All values in the table are calculated results: the maximum atomic spin moment and energy above the bulk of 14 single layers, obtained with rVV10 in VASP 6.6.1.

| crystal | max. spin moment of an atom (μB) | energy above the bulk (J/m²) |
|---|---|---|
| VCr2Te4Se2 | 2.648 | 0.50 |
| MnFeCl4 | 4.433 | 0.27 |
| CrCoS2Br2 | 2.792 | 0.34 |
| FeI2 | 3.383 | 0.30 |
| CoPd5I2 | 2.284 | 0.51 |
| CoC2S2N2 | 0.810 | 0.32 |
| MnZnCl4 | 4.437 | 0.26 |
| PtMoSeS3 | 0.000 | 0.42 |
| Mn2SbPSe6 | 3.734 | 0.41 |
| TiFeI6 | 3.363 | 0.31 |
| VSnS4 | 0.828 | 0.42 |
| MnFePBr | 2.510 | 0.54 |
| CdFeBr4 | 3.473 | 0.27 |
| Cr2SiGeSe6 | 2.964 | 0.38 |

Most of the time, the crystals whose maximum atomic spin moment is larger are the ones whose energy above the bulk is lower. One case that goes against this is VCr2Te4Se2 compared with CoC2S2N2. With a maximum atomic spin moment of 2.648 μB against 0.810 μB, VCr2Te4Se2 has the larger maximum atomic spin moment, but its energy above the bulk of 0.50 J/m² is higher than the 0.32 J/m² of CoC2S2N2.